### Worked example: effective electron masses of crystals that contain nitrogen

The table holds calculated effective electron masses for 10 crystals that contain nitrogen. The method was BLYP, and the program was VASP 6.6.1. Before these calculations, the structures had been relaxed with PBE. Unlike the other values, the mean atomic mass follows directly from the formula.

| crystal | structure | electron mass (mₑ) | mean atomic mass (u) |
|---|---|---|---|
| Si3N4 | P31c | 0.733 | 20.0 |
| Si3N4 | P6_3/m | 0.514 | 20.0 |
| Ti3Si3N8 | P-6 | 1.263 | 24.3 |
| YAl10InN12 | P-1 | 0.511 | 26.7 |
| Al6AsPN4 | Cm | 0.383 | 27.0 |
| Al3AsN2 | Cmc2_1 | 0.354 | 30.6 |
| Zr3Si3N8 | P-6 | 0.494 | 33.6 |
| Ge3N4 | P31c | 0.246 | 39.1 |
| Ge3N4 | P6_3/m | 0.241 | 39.1 |
| Hf3Si3N8 | P-6 | 0.451 | 52.3 |

There is a trend. A higher mean atomic mass tends to go with a smaller effective electron mass. Compare Zr3Si3N8 and Al6AsPN4. The mean atomic mass is higher for Zr3Si3N8, 33.6 u against 27.0 u. Still, the effective electron mass of Zr3Si3N8 is larger, 0.494 mₑ against 0.383 mₑ.